**Computed density and minimum optical phonon frequency of crystals that contain germanium**

This entry collects density and minimum optical phonon frequency of 12 crystals that contain germanium, each obtained with PET-MAD-S 1.6 in UPET.

| crystal | structure | density (g/cm³) | min. optical phonon at Γ (cm⁻¹) |
|---|---|---|---|
| HfSi3Ge2C2 | Pmm2 | 5.6 | 52 |
| Zr3NbSi2Ge2 | Pm | 6.7 | 114 |
| CaGe6N8 | Imm2 | 4.7 | 52 |
| Ge3C | C2/m | 5.7 | 48 |
| NbPdGe | P4/nmm | 9.0 | 88 |
| HfGe5N8 | Pm | 5.9 | 59 |
| Ta2GeSn | P3m1 | 10.2 | 97 |
| Ti2WGe6 | C222 | 8.6 | 112 |
| Ge5Te4S | I4/mmm | 5.9 | -154 |
| W2Si3Ge | Cm | 10.6 | 133 |
| GeSnSeS | P4/mmm | 5.3 | -169 |
| Ge5Pb | P2_1 | 6.7 | 38 |

The density ranges from 4.7 g/cm³ for CaGe6N8 to 10.6 g/cm³ for W2Si3Ge. Crystals with a higher density mostly have a higher minimum optical phonon frequency as well, though not without exception. The tendency does not hold for Ge5Te4S and CaGe6N8. With a higher density (5.9 g/cm³ against 4.7 g/cm³), Ge5Te4S still has a lower minimum optical phonon frequency (-154 cm⁻¹ against 52 cm⁻¹). Another counterexample comes from NbPdGe, whose density (9.0 g/cm³) is higher than that of Zr3NbSi2Ge2 (6.7 g/cm³). Its minimum optical phonon frequency, however, is lower, at 88 cm⁻¹ versus 114 cm⁻¹ for Zr3NbSi2Ge2.

Where the phonon table shows a negative frequency, the frequency is imaginary. This indicates that the crystal is not stable in the listed structure.